The table below lists Fermi velocity and volume per atom for 9 crystals with the Heusler structure, all calculated with PBE in GPAW 26.7.0.

| crystal | mean Fermi velocity (×10⁵ m/s) | volume per atom (Å³) |
|---|---|---|
| Li2CdPb | 10.4 | 20.1 |
| Sc2AgAu | 4.1 | 19.9 |
| CuAgPd2 | 3.2 | 15.3 |
| TiAgRu2 | 3.1 | 15.1 |
| Ti2RuRe | 4.5 | 14.9 |
| Ni2RuPb | 1.6 | 14.6 |
| AlRu2W | 2.5 | 14.4 |
| VNi2Sn | 1.9 | 13.8 |
| BeCo2Si | 3.1 | 9.7 |

Li2CdPb shows the largest volume per atom in the table (20.1 Å³), while BeCo2Si shows the smallest (9.7 Å³). The Fermi velocity and the volume per atom mostly rise together in this table. Compared with Ni2RuPb, BeCo2Si has a higher Fermi velocity, 3.1 ×10⁵ m/s against 1.6 ×10⁵ m/s. Even so, its volume per atom of 9.7 Å³ is smaller than that of Ni2RuPb, 14.6 Å³.